Calculations with PBE in the unnamed code gave the net spin moment per atom and surface energy for 6 films with (110) faces that contain palladium, which are tabulated below.

```json
[
  {"crystal": "FePd3(110)", "crystal structure": "Pmmm", "film": "4.5 Å", "net moment per atom (μB)": 1.05, "surface energy (J/m²)": 1.395},
  {"crystal": "FeCoPd2(110)", "crystal structure": "Pmmm", "film": "6.6 Å", "net moment per atom (μB)": 1.44, "surface energy (J/m²)": 1.578},
  {"crystal": "Ni2PdPt(110)", "crystal structure": "Pmmm", "film": "6.5 Å", "net moment per atom (μB)": 0.62, "surface energy (J/m²)": 1.619},
  {"crystal": "Fe2PdPt(110)", "crystal structure": "Pmmm", "film": "6.6 Å", "net moment per atom (μB)": 1.73, "surface energy (J/m²)": 1.692},
  {"crystal": "MnCo2Pd(110)", "crystal structure": "P4mm", "film": "3.9 Å", "net moment per atom (μB)": 2.00, "surface energy (J/m²)": 1.887},
  {"crystal": "Fe2CoPd(110)", "crystal structure": "P4/mmm", "film": "7.8 Å", "net moment per atom (μB)": 2.00, "surface energy (J/m²)": 1.994}
]
```

A mean net spin moment per atom of 1.81 μB was found for the 3 crystals that contain cobalt, and one of 1.13 μB for the rest. The net spin moment per atom tended to rise with the surface energy. Against this tendency, the surface energy of Ni2PdPt(110) (1.619 J/m²) exceeded that of FePd3(110) (1.395 J/m²), while the net spin moment per atom of Ni2PdPt(110), at 0.62 μB, was smaller than that of FePd3(110), at 1.05 μB.